# Table of substitution energy and gap between filled and empty levels for point defects in crystals that contain barium

The data cover 8 point defects in crystals that contain barium. Their substitution energy and gap between filled and empty levels were computed in CP2K 2026.2 at the PBEsol level.

| crystal | crystal structure | defect | substitution energy (eV) | gap between filled and empty levels (eV) |
|---|---|---|---|---|
| Ba2TiSnO6 | Fm-3m | Sb-doped, cell of 40 atoms | 7.2 | 0.0 |
| BaTi2PbO6 | I4mm | In-doped, cell of 30 atoms | 6.8 | 0.0 |
| Ba2SiO4 | Pnma | Sn-doped, cell of 28 atoms | 6.2 | 3.4 |
| Ba2ZrTiO6 | P4mm | N-doped, cell of 40 atoms | 5.2 | 0.0 |
| BaGeB2O6 | R-3 | S-doped, cell of 40 atoms | 3.7 | 3.2 |
| Ba2NaLiH6 | Fm-3m | Pb-doped, cell of 40 atoms | 3.6 | 0.0 |
| Ba2Ge | Pnma | Ga-doped, cell of 24 atoms | 1.0 | 0.0 |
| Ba3ZnN2O | P4/mmm | P-doped, cell of 28 atoms | −0.2 | 0.7 |

The gap between filled and empty levels and the substitution energy show no clear relation in this table. For the 3 crystals that contain titanium, the substitution energy averages 6.4 eV. For all others it averages 2.9 eV. The largest value of the substitution energy is 7.2 eV, for Sb-doped Ba2TiSnO6. The smallest is −0.2 eV, for P-doped Ba3ZnN2O. The defects carry no charge. Atoms are exchanged with the pure elements in the energy calculation.